## Calculated mean nearest-neighbour distance and Young's modulus of crystals of four elements

We calculated the mean nearest-neighbour distance and Young's modulus of 16 crystals of four elements with SevenNet-l3i5+D3(BJ), using SevenNet, and collected the results in the table. Mean atomic masses were taken from the formulas, not from the calculations.

```
crystal       structure  mean atomic mass (u)  mean nearest-neighbour distance (Å)  Young's modulus (GPa)
Ca2TaAlO6        P4/mmm                  38.4                               2.0390                 257.57
ScAl2InO6            R3                  31.0                               1.9281                 244.16
Y2HfTiO7           Imma                  46.9                               2.0561                 239.77
Mg4SiGe3N8           P1                  28.5                               1.8789                 218.37
Ca2HfSnO6        P2_1/c                  47.3                               2.1273                 216.37
Sc2AsPO8          I-4m2                  27.0                               1.7175                 189.52
TaNbP2O10          P4mm                  35.4                               1.6144                 157.23
ZnAl2SnO6         P-3m1                  33.4                               1.9005                 142.16
YBe2N2Cl          P-6m2                  28.4                               1.9965                 139.84
Li4TaNb3O12          R3                  34.0                               1.9348                 132.15
CeCuSnH           P-3m1                  80.8                               2.1738                  84.81
Ca8BiAs3O2         Amm2                  56.2                               2.5913                  72.71
Bi2Sb2Te3Se3         Cm                 128.1                               2.8975                  40.83
Bi4Te4SO           P2/m                 139.4                               2.8743                  40.30
Mg4ZnCdTe6           Cm                  86.7                               2.7398                  31.65
GeSnSe2S2            P1                  68.9                               2.3261                  20.63
```

In most cases a crystal with a higher Young's modulus than another has a smaller mean nearest-neighbour distance. One pair that goes against it is Ca2TaAlO6 (Young's modulus 257.57 GPa, mean nearest-neighbour distance 2.0390 Å) and TaNbP2O10 (Young's modulus 157.23 GPa, mean nearest-neighbour distance 1.6144 Å). Ca2TaAlO6 has the higher Young's modulus, yet its mean nearest-neighbour distance is larger. The Young's modulus ranges from 20.63 GPa for GeSnSe2S2 up to 257.57 GPa for Ca2TaAlO6.